Calculated volume per atom and net spin moment per atom outside the frozen 4f shells for a set of crystals of three elements

Listed below are 9 crystals of three elements together with their volume per atom and net spin moment per atom outside the frozen 4f shells. These quantities were computed with PBE, and the calculations were run in VASP. Unlike the other quantities, the mean atomic mass is determined by the formula alone and was not calculated.

\begin{tabular}{lrrr}
\hline
crystal & volume per atom (Å³) & mean atomic mass (u) & net moment per atom, without frozen 4f (μB) \\
\hline
Nd8Ga3Co (P6\_3mc) & 27.9 & 119 & 0.00 \\
Tb5NiBi3 (P-62m) & 27.1 & 164 & 0.00 \\
NdNi9Sn4 (I4/mcm) & 15.3 & 82 & 0.00 \\
Er2MnGe3 (Fddd) & 20.0 & 101 & 0.00 \\
Tb2MnAl12 (P4/nbm) & 19.1 & 46 & 0.15 \\
SmCo4Sb6 (I-42m) & 20.4 & 102 & 0.19 \\
SmMg2Mn9 (P6\_3/mmc) & 14.7 & 58 & 0.47 \\
NdGa8Fe4 (I4/mmm) & 15.1 & 71 & 0.49 \\
DyAl2Fe3 (P6/mmm) & 15.5 & 64 & 0.83 \\
\hline
\end{tabular}

- The table shows a tendency for the mean atomic mass to increase along with the volume per atom, such that crystals with a larger volume per atom mostly have a higher mean atomic mass.
- One deviation concerns Tb2MnAl12 and NdGa8Fe4. The volume per atom is larger for Tb2MnAl12, at 19.1 Å³ against 15.1 Å³, but the mean atomic mass of Tb2MnAl12, 46 u, is lower than that of NdGa8Fe4, 71 u.
- Of all the entries, Nd8Ga3Co shows the largest volume per atom (27.9 Å³), while SmMg2Mn9 shows the smallest volume per atom (14.7 Å³).